The table below collects the effective electron mass and volume per atom of 8 crystals of four elements, all of them calculated with LDA in ABINIT.

| crystal | structure | electron mass (mₑ) | volume per atom (Å³) |
|---|---|---|---|
| ScGaIn2N4 | R-3m | 0.3 | 11.1 |
| SrMo2PbO8 | I-4 | 1.7 | 13.9 |
| GaB2PN2 | P3m1 | 0.4 | 9.4 |
| SrCaZr2O6 | Imm2 | 0.7 | 12.9 |
| GaIn2BiO6 | R3 | 0.6 | 12.2 |
| MgCdGe2O6 | R3 | 0.3 | 10.2 |
| Al2InP2N | I-4m2 | 0.1 | 17.2 |
| BaHf2PbO6 | I4mm | 0.4 | 13.7 |

Among these crystals the volume per atom is largest for Al2InP2N, at 17.2 Å³, and smallest for GaB2PN2, at 9.4 Å³. No clear connection between the volume per atom and the effective electron mass can be made out in this table. SrMo2PbO8, with a volume per atom of 13.9 Å³, and BaHf2PbO6, with 13.7 Å³, are hardly to be told apart by this measure, but their effective electron masses, 1.7 mₑ and 0.4 mₑ, are clearly different.

Measured volumes are usually a little larger than those from LDA, so densities from LDA tend to be slightly too high.